**Calculated band gap, elastic constant C11, minimum optical phonon frequency and elastic constant C12: crystals that contain zinc**

The band gap, elastic constant C11, minimum optical phonon frequency and elastic constant C12 in the following table are calculated values. They were obtained with PBEsol in Quantum ESPRESSO 7.5 for 6 crystals that contain zinc.

| crystal | structure | band gap (eV) | C11 (GPa) | min. optical phonon at Γ (cm⁻¹) | C12 (GPa) |
|---|---|---|---|---|---|
| HfZnAu2 | Heusler | 0.00 | 168.4 | 87.19 | 156 |
| NaZn3 | Cu3Au type | 0.00 | 63.5 | 75.07 | 39 |
| ZrZnCu2 | Heusler | 0.00 | 182.6 | 141.33 | 125 |
| Zn2HgS3 | I-4m2 | 0.86 | 114.0 | 35.06 | 39 |
| CaZnSe2 | P3m1 | 1.28 | 55.0 | 32.74 | 32 |
| MgZn2SeS2 | I-4m2 | 1.94 | 111.1 | 70.12 | 34 |

If you compare the band gap and the elastic constant C12 column, you will see that a larger band gap mostly goes with a lower elastic constant C12. MgZn2SeS2 and CaZnSe2 go against this tendency. The band gap is 1.94 eV for MgZn2SeS2 and 1.28 eV for CaZnSe2, so it is larger for MgZn2SeS2, but the elastic constant C12 of MgZn2SeS2 is higher: 34 GPa compared with 32 GPa.